# Computed values of formation energy and volume per atom for crystals of space group P3m1 that contain selenium

Calculations with r2SCAN in GPAW 26.7.0 yield the formation energy and volume per atom of 11 crystals of space group P3m1 that contain selenium, which the table collects. Mean atomic masses are given by the formula of each crystal and are not calculated results.

```
crystal	mean atomic mass (u)	formation energy (eV/atom)	volume per atom (Å³)
Zn2BeSeS2	47.14	-0.96	18.814
Mg2Hg2SeS3	78.12	-0.91	25.375
Cd4SeS3	78.10	-0.80	26.144
Cd4TeSe2S	95.91	-0.70	29.324
Zn3CdTe2Se2	90.21	-0.63	26.953
Pb3TeSeS	143.37	-0.60	30.051
Zn2Hg2SeS3	88.39	-0.56	23.427
Cd2Hg2SeS3	100.14	-0.52	26.657
ZnHg2Se3	117.25	-0.44	27.229
InAgSe2	95.16	-0.44	28.379
Hg2Pb4SeS5	122.44	-0.40	32.444
```

The largest volume per atom in the table belongs to Hg2Pb4SeS5, the smallest volume per atom to Zn2BeSeS2. As a tendency, the mean atomic mass is higher in those crystals whose volume per atom is larger.

Cd4SeS3 and Zn2Hg2SeS3 go against this tendency: Cd4SeS3 has the larger volume per atom of the two (26.144 Å³ against 23.427 Å³), yet its mean atomic mass, 78.10 u, is lower than that of Zn2Hg2SeS3, 88.39 u. Among the crystals, 4 contain zinc. Their volumes per atom average 24.106 Å³, those of the others 28.339 Å³.